**Comparison of crystals that contain nickel by calculated density, mean nearest-neighbour distance and formation energy**

Calculations with PET-OMat-S in UPET were carried out for 10 crystals that contain nickel. The resulting density, mean nearest-neighbour distance and formation energy are summarized in the table. Unlike the other quantities, the mean atomic mass was not calculated but derived from the formula.

```
crystal,structure,density (g/cm³),mean nearest-neighbour distance (Å),formation energy (eV/atom),mean atomic mass (u)
CoNi2Si6,I4/mmm,4.9,2.3237,-0.410,38.3
Ni2Ge,P-62m,8.8,2.3902,-0.303,63.3
Al9Co4Ni2,R3,4.8,2.4324,-0.505,39.7
ZrHfNbNiSi4,P1,7.0,2.4807,-0.555,66.7
Al2Ni,P2_1/m,4.6,2.4859,-0.322,37.6
FeCoNiCu,Pmn2_1,8.7,2.4876,0.068,59.3
FeCoNiPd,R3m,9.4,2.5130,0.055,70.0
CoNiGe2,P4/mmm,8.5,2.5480,-0.032,65.7
Ni2CuPb,P3m1,11.3,2.6030,0.202,97.0
Ti3Ni,Cu3Au type,5.5,2.7915,-0.087,50.6
```

Crystals with a higher formation energy tend to have a larger mean nearest-neighbour distance as well. Counter to the trend, FeCoNiCu shows a mean nearest-neighbour distance of 2.4876 Å, which is smaller than the 2.7915 Å found for Ti3Ni, even though FeCoNiCu has the higher formation energy (0.068 eV/atom against −0.087 eV/atom). The largest mean nearest-neighbour distance in the table is found for Ti3Ni (2.7915 Å), and the smallest mean nearest-neighbour distance for CoNi2Si6 (2.3237 Å).